The table lists 20 crystals that contain cobalt. For each, it gives the formation energy and volume per atom. All values were calculated with SevenNet-l3i5 in SevenNet.

| crystal | formation energy (eV/atom) | volume per atom (Å³) |
|---|---|---|
| Al3Co2Rh (P-3m1) | -0.78 | 12.328 |
| Al4Co3Pt (P4/mmm) | -0.73 | 12.333 |
| TiCoSi (half-Heusler) | -0.73 | 14.201 |
| CoNiSi2 (Pmc2_1) | -0.54 | 11.976 |
| Co3Ni2Si10 (Immm) | -0.46 | 12.947 |
| CoPtRu2Si8 (R3m) | -0.45 | 14.628 |
| Co2Si (P6_3/mmc) | -0.44 | 10.780 |
| CoNi2Si6 (I4/mmm) | -0.42 | 13.101 |
| CoNi2RuB4 (Pm) | -0.26 | 8.577 |
| TiIn2Co5N2 (I4/mmm) | -0.23 | 11.927 |
| Co3B (Pnma) | -0.23 | 9.396 |
| CoAuAs2 (P-3m1) | -0.15 | 17.084 |
| AlCo2Ag2P (P3m1) | -0.14 | 14.682 |
| Fe2Co3Pt3 (P-4m2) | -0.14 | 12.860 |
| GdCo5 (P6/mmm) | -0.14 | 13.926 |
| Fe3Co2Ni (P-3m1) | -0.06 | 10.993 |
| CoNi2W (F-43m) | -0.01 | 12.036 |
| Fe2CoCu (Pmmm) | 0.03 | 11.888 |
| Co5NiRu (Cm) | 0.04 | 11.142 |
| CoNiCu4 (R-3m) | 0.48 | 13.524 |

Compare the volume per atom with the formation energy. No clear pattern appears.